## Crystals that contain scandium, with calculated band gaps

For 7 crystals that contain scandium, the band gaps given here were computed at the PBE level using VASP 6.6.1. The crystal structures used here had previously been relaxed with r2SCAN. The mean atomic mass column follows from the formula of each crystal and is included for reference.

```
crystal,band gap (eV),mean atomic mass (u)
Sc5BN6 (P3m1),1.503,26.6
ScNbCS (R3m),0.000,45.5
ScAlO3 (R3c),4.670,24.0
ScAlN2 (I-42d),2.700,25.0
Sc4AlGaN6 (C2/m),0.679,30.0
Y3Sc4N7 (R-3m),0.000,38.9
YScO3 (cubic perovskite),2.361,36.4
```

The 3 crystals that contain aluminium have a mean band gap of 2.683 eV, compared with 0.966 eV for the others. Crystals with a larger band gap tend to have a lower mean atomic mass, although the trend is not without exceptions. One departure concerns YScO3 and Sc5BN6. The band gap is 2.361 eV for YScO3 and 1.503 eV for Sc5BN6, while the mean atomic mass is 36.4 u and 26.6 u respectively, so the mean atomic mass of YScO3 is higher despite the larger band gap.